This entry holds the density and mean nearest-neighbour distance of 11 crystals of space group Amm2 that contain carbon, as calculated with PET-OMat-S in UPET 0.3.1. The mean atomic mass is fixed by the formula and is not an output of the calculations.

| crystal | mean atomic mass (u) | density (g/cm³) | mean nearest-neighbour distance (Å) |
|---|---|---|---|
| GeC7 | 19.59 | 4.5 | 1.603 |
| YNiC2 | 42.91 | 5.8 | 1.832 |
| Si4Ge3C | 42.78 | 3.8 | 2.175 |
| RbBC7 | 20.04 | 2.3 | 1.625 |
| CsB2C6 | 25.18 | 2.6 | 1.654 |
| LuNiC2 | 64.42 | 9.3 | 1.814 |
| YCoC2 | 42.97 | 5.9 | 1.835 |
| Mo6BC3 | 62.25 | 9.3 | 2.265 |
| KB2C6 | 14.75 | 1.7 | 1.632 |
| CuRuBC | 46.86 | 8.4 | 1.885 |
| RbB2C6 | 19.91 | 2.2 | 1.643 |

Broadly, a higher mean atomic mass comes with a larger mean nearest-neighbour distance in this table, although the pattern is not strict. The tendency does not hold for LuNiC2 and Si4Ge3C. Although LuNiC2 has the higher mean atomic mass, 64.42 u compared with 42.78 u, its mean nearest-neighbour distance of 1.814 Å is smaller than the 2.175 Å of Si4Ge3C.